Record of maximum atomic spin moment and band gap for crystals of three elements

Runs in VASP with rev-vdW-DF2+U gave the maximum atomic spin moment and band gap of the 9 crystals of three elements listed in the table. The calculations started from structures already relaxed with PBEsol. The mean atomic mass was added from the formula and did not come from the calculations.

```
crystal             max. spin moment of an atom (μB)  mean atomic mass (u)  band gap (eV)
K2MnF4 (I4/mmm)                                  4.6                  29.9            3.6
TiMnO3 (R-3)                                     4.6                  30.2            2.6
MnGeO3 (R-3)                                     4.6                  35.1            2.3
ZrMnO3 (R-3)                                     4.6                  38.8            3.5
BaMnO3 (P6_3/mmc)                                3.0                  48.1            1.6
CsNiCl3 (P6_3/mmc)                               1.7                  59.6            3.0
CsCuCl3 (P6_3/mmc)                               0.5                  60.6            0.0
MnCdSe2 (Cm)                                     4.5                  81.3            1.3
CdCoSe2 (Cm)                                     2.5                  82.3            1.2
```

In most cases, a crystal with a higher mean atomic mass showed a smaller maximum atomic spin moment. MnCdSe2 and CsNiCl3 were one exception. Although MnCdSe2 had the higher mean atomic mass (81.3 u, against 59.6 u for CsNiCl3), its maximum atomic spin moment of 4.5 μB was larger than the 1.7 μB of CsNiCl3. For CdCoSe2 and CsCuCl3 the tendency did not hold either. The mean atomic mass was 82.3 u for CdCoSe2 and 60.6 u for CsCuCl3, so the mean atomic mass of CdCoSe2 was higher. The maximum atomic spin moment was 2.5 μB for CdCoSe2 and 0.5 μB for CsCuCl3, so the maximum atomic spin moment of CdCoSe2 was larger.